Listed below are the maximum zone-centre phonon frequency without LO shift, longitudinal speed of sound and Poisson's ratio of 8 crystals of two elements. All values were calculated with r2SCAN in VASP 6.6.1.

| crystal | max. phonon at Γ, no LO shift (cm⁻¹) | longitudinal speed of sound (km/s) | Poisson's ratio |
|---|---|---|---|
| HfN (rock salt) | 500 | 6.09 | 0.2587 |
| CeO (rock salt) | 360 | 5.66 | 0.2735 |
| MgF2 (rutile) | 526 | 7.59 | 0.2783 |
| RbCl (rock salt) | 120 | 3.18 | 0.2877 |
| ScCu (CsCl type) | 191 | 5.36 | 0.3039 |
| HfO2 (fluorite) | 601 | 6.37 | 0.3042 |
| CoNi (P4/mmm) | 277 | 6.13 | 0.3188 |
| LaHg (CsCl type) | 74 | 2.82 | 0.3718 |

Of all entries, MgF2 has the highest longitudinal speed of sound and LaHg the lowest longitudinal speed of sound, with 7.59 km/s and 2.82 km/s. A higher longitudinal speed of sound mostly goes with a higher maximum zone-centre phonon frequency without LO shift. MgF2 runs against this tendency: its longitudinal speed of sound is higher than that of HfO2 (7.59 km/s vs. 6.37 km/s), but its maximum zone-centre phonon frequency without LO shift is lower (526 cm⁻¹ vs. 601 cm⁻¹). With almost equal longitudinal speed of sound (6.09 km/s vs. 6.13 km/s), HfN and CoNi still differ clearly in maximum zone-centre phonon frequency without LO shift (500 cm⁻¹ vs. 277 cm⁻¹).